The table below lists volume per atom and maximum atomic spin moment for 10 crystals of space group Pnma, all calculated with PBE+U in VASP.

| crystal | volume per atom (Å³) | max. spin moment of an atom (μB) |
|---|---|---|
| LiCrSiO4 | 10.0 | 3.0 |
| MnNiSiO4 | 11.1 | 4.6 |
| LiVSeO4 | 11.9 | 1.9 |
| CrSO4 | 13.0 | 3.8 |
| MnSnBO4 | 13.2 | 3.9 |
| GdMoC2 | 13.4 | 6.9 |
| NaSrVO4 | 15.5 | 0.0 |
| Rb2VO3F | 21.2 | 0.0 |
| Cs2CoSnO3 | 26.6 | 2.6 |
| GdMgPb | 27.2 | 7.1 |

The volume per atom ranges from 10.0 Å³ for LiCrSiO4 to 27.2 Å³ for GdMgPb. Sorting the table by maximum atomic spin moment does not bring the volumes per atom into any clear order.